Below you'll find the effective hole mass and minimum direct gap of 10 crystals of three elements. Everything was calculated in the unnamed plane-wave code at the r2SCAN+SOC level. The geometries come from an earlier relaxation with r2SCAN. Just to be clear, the mean atomic mass comes from the formula, not from the calculations.

| crystal | structure | hole mass (mₑ) | minimum direct gap (eV) | mean atomic mass (u) |
|---|---|---|---|---|
| Sr3Hf2O7 | I4/mmm | 1.452 | 4.34 | 61 |
| Sr3Ti2O7 | I4/mmm | 1.422 | 2.61 | 39 |
| Sr3Sn2O7 | I4/mmm | 1.346 | 3.44 | 51 |
| Si7SnC8 | P3m1 | 0.738 | 2.85 | 26 |
| AlGa2N3 | C2/m | 0.659 | 1.51 | 35 |
| MgNb2S4 | Pnnm | 0.526 | 1.08 | 48 |
| LaHS | P4/nmm | 0.503 | 0.39 | 57 |
| AlIn2N3 | C2/m | 0.467 | 1.75 | 50 |
| Y2AlN3 | C2/m | 0.370 | 1.04 | 41 |
| HfTiS4 | P-4m2 | 0.344 | 0.57 | 59 |

Sr3Hf2O7 has the largest effective hole mass here, 1.452 mₑ. At the other end is HfTiS4, with 0.344 mₑ. There's a general trend here: the larger the effective hole mass, the larger the minimum direct gap, more or less.

It doesn't hold for MgNb2S4 compared with AlIn2N3. Its effective hole mass is larger (0.526 mₑ against 0.467 mₑ), yet its minimum direct gap, at 1.08 eV, is smaller than that of AlIn2N3, at 1.75 eV. Take the 3 crystals that contain oxygen: mean effective hole mass 1.407 mₑ. The others: mean effective hole mass 0.515 mₑ.